Shear modulus, lattice parameter c and transverse speed of sound for a set of crystals of space group I4/m that contain tellurium

For 7 crystals of space group I4/m that contain tellurium, the table shows the shear modulus, lattice parameter c and transverse speed of sound. These were obtained from PBEsol calculations in the unnamed code.

```
crystal    shear modulus (GPa)   c (Å)  transverse speed of sound (km/s)
Tl2TeS4                    9.9  6.9676                             1.292
In2TeS4                   14.6  6.7400                             1.796
In2Te5                    15.2  7.2907                             1.567
Ag4TeSe5                  25.1  5.5004                             1.818
Sr5TeSe4                  27.3  6.2954                             2.405
Sc5GeTe4                  37.5  5.7101                             2.573
Sr2CuTeO6                 49.1  8.5559                             2.824
```

Of all crystals in the table, Sr2CuTeO6 has the highest shear modulus, at 49.1 GPa. The lowest shear modulus belongs to Tl2TeS4, at 9.9 GPa. The table shows a link between the two properties. A higher transverse speed of sound mostly comes with a higher shear modulus. Compare In2TeS4 with In2Te5. The transverse speed of sound is higher for In2TeS4 (1.796 km/s) than for In2Te5 (1.567 km/s). Still, the shear modulus of In2TeS4 is lower, at 14.6 GPa against 15.2 GPa.